## Crystals that contain selenium: calculated effective hole mass, effective electron mass and mean nearest-neighbour distance

We calculate the effective hole mass, effective electron mass and mean nearest-neighbour distance of 9 crystals that contain selenium with revPBE+D3(BJ) in GPAW 26.7.0, and the table below gives the results.

\begin{tabular}{lrrrr}
\hline
crystal & structure & hole mass (mₑ) & electron mass (mₑ) & mean nearest-neighbour distance (Å) \\
\hline
Al4SeS3 & P3m1 & 0.52 & 0.49 & 2.3427 \\
Al2SeS & P-6m2 & 0.47 & 0.83 & 2.3784 \\
Al4Se3S & P3m1 & 0.43 & 0.78 & 2.4126 \\
Be4SeS3 & P-43m & 0.43 & 0.34 & 2.0976 \\
Zn4SeS3 & P-43m & 0.35 & 0.17 & 2.3376 \\
Cd4SeS3 & P-43m & 0.28 & 0.12 & 2.5389 \\
In4SeS3 & P3m1 & 0.24 & 0.13 & 2.5581 \\
In2SeS & P-6m2 & 0.18 & 0.10 & 2.5906 \\
GaInSe2 & R3m & 0.14 & 0.08 & 2.5640 \\
\hline
\end{tabular}

As a tendency, the table pairs a larger mean nearest-neighbour distance with a smaller effective hole mass. Al4SeS3 and Be4SeS3 go against this tendency: Al4SeS3 has the larger mean nearest-neighbour distance (2.3427 Å against 2.0976 Å), yet its effective hole mass is larger, 0.52 mₑ against 0.43 mₑ. Of all entries, In2SeS shows the largest mean nearest-neighbour distance (2.5906 Å) and Be4SeS3 the smallest mean nearest-neighbour distance (2.0976 Å). With almost equal mean nearest-neighbour distance, 2.3427 Å for Al4SeS3 and 2.3376 Å for Zn4SeS3, the two crystals still differ clearly in effective hole mass (0.52 mₑ and 0.35 mₑ).